The table lists the formation energy, density of states near the Fermi level and mean nearest-neighbour distance of 11 crystals that contain gold, calculated with PBE in GPAW. The column with the mean atomic mass follows from the formula alone.

| crystal | structure | mean atomic mass (u) | formation energy (eV/atom) | DOS within 0.2 eV of the Fermi level (states/eV per atom) | mean nearest-neighbour distance (Å) |
|---|---|---|---|---|---|
| Ta2Au2P3Cl3 | Amm2 | 95.51 | -0.3791 | 0.41 | 2.50 |
| Ga3Au3Sn2 | Pmm2 | 129.69 | -0.0423 | 0.47 | 2.64 |
| Al3GaAu2 | Pmmm | 90.77 | -0.1193 | 0.39 | 2.71 |
| LiAu | CsCl type | 101.95 | -0.5478 | 0.24 | 2.72 |
| InCuAu | P3m1 | 125.11 | 0.0005 | 0.32 | 2.72 |
| In2Ag3Au3Sn | P3m1 | 140.32 | -0.0481 | 0.37 | 2.77 |
| In2Au3 | P-3m1 | 164.11 | -0.1893 | 0.29 | 2.83 |
| AuPtSn8 | C222 | 134.17 | -0.1664 | 0.41 | 2.84 |
| AuSn | NiAs type | 157.84 | -0.1902 | 0.34 | 2.88 |
| InAu2Sn | F-43m | 156.87 | 0.0554 | 0.48 | 3.07 |
| AuBi8Sb | C222 | 199.06 | 0.0854 | 0.57 | 3.08 |

The largest mean nearest-neighbour distance belongs to AuBi8Sb (3.08 Å). The smallest belongs to Ta2Au2P3Cl3 (2.50 Å). Crystals with a larger mean nearest-neighbour distance mostly have a higher mean atomic mass as well. LiAu does not follow this tendency: its mean nearest-neighbour distance is larger than that of Ga3Au3Sn2 (2.72 Å compared with 2.64 Å), yet its mean atomic mass is lower (101.95 u compared with 129.69 u). In2Au3 and InAu2Sn form another exception. Although InAu2Sn has the larger mean nearest-neighbour distance of the two, at 3.07 Å compared with 2.83 Å, its mean atomic mass of 156.87 u is lower than the 164.11 u of In2Au3.